Below are band gap, ionisation energy and electron affinity of 9 films with (010) faces. They come from LDA calculations run in VASP. All structures come from an earlier relaxation with r2SCAN.

```
crystal           crystal structure             film  band gap (eV)  ionisation energy (eV)  electron affinity (eV)
V2O5(010)                      Pmmn           17.5 Å          0.870                     6.9                   6.046
InAgS2(010)                  Pna2_1           12.3 Å          0.966                     6.0                   5.043
Al2Ga3InSb6(010)                 Cm           19.7 Å          0.389                     4.8                   4.380
Ag2S3(010)                     Fdd2           12.3 Å          1.256                     5.5                   4.272
Ge2BiSbTe5(010)                  Cm           12.1 Å          0.613                     4.9                   4.257
AlGa2As3(010)                Cmc2_1           10.4 Å          1.127                     5.2                   4.104
SiGe(010)                        Cm  7.9 Å, H-capped          1.058                     4.7                   3.609
YScInN3(010)                   Imm2            7.0 Å          1.101                     4.2                   3.086
CaH2(010)                      Pnma            5.3 Å          3.155                     4.7                   1.559
```

Crystals with a larger electron affinity mostly have a higher ionisation energy as well. One exception involves Al2Ga3InSb6(010) and AlGa2As3(010). Of the two, Al2Ga3InSb6(010) has the larger electron affinity, 4.380 eV to 4.104 eV. Its ionisation energy, at 4.8 eV, is lower than the 5.2 eV of AlGa2As3(010). V2O5(010) has the largest electron affinity in the table, at 6.046 eV. CaH2(010) has the smallest, at 1.559 eV.